## Calculated longitudinal speed of sound, static permittivity, elastic constant C12 and elastic constant C44 for crystals of two elements

The table lists longitudinal speed of sound, static permittivity, elastic constant C12 and elastic constant C44 for 6 crystals of two elements, calculated with PBE+D3(BJ) in VASP.

| crystal | structure | longitudinal speed of sound (km/s) | static relative permittivity | C12 (GPa) | C44 (GPa) |
|---|---|---|---|---|---|
| AsI3 | P-31m | 2.08 | 21.71 | 9 | 3 |
| CsH | CsCl type | 2.57 | 14.50 | -1 | 5 |
| AlSb | zinc blende | 4.70 | 12.94 | 41 | 38 |
| GaN | zinc blende | 7.26 | 10.75 | 138 | 149 |
| BP | zinc blende | 11.42 | 9.31 | 79 | 195 |
| CsBr | CsCl type | 2.44 | 7.80 | 7 | 7 |

Crystals with a higher elastic constant C44 mostly have a lower static permittivity. One exception is GaN compared with CsBr: its elastic constant C44 is higher (149 GPa against 7 GPa), but its static permittivity is higher (10.75 against 7.80). The static permittivity is highest for AsI3, at 21.71, and lowest for CsBr, at 7.80.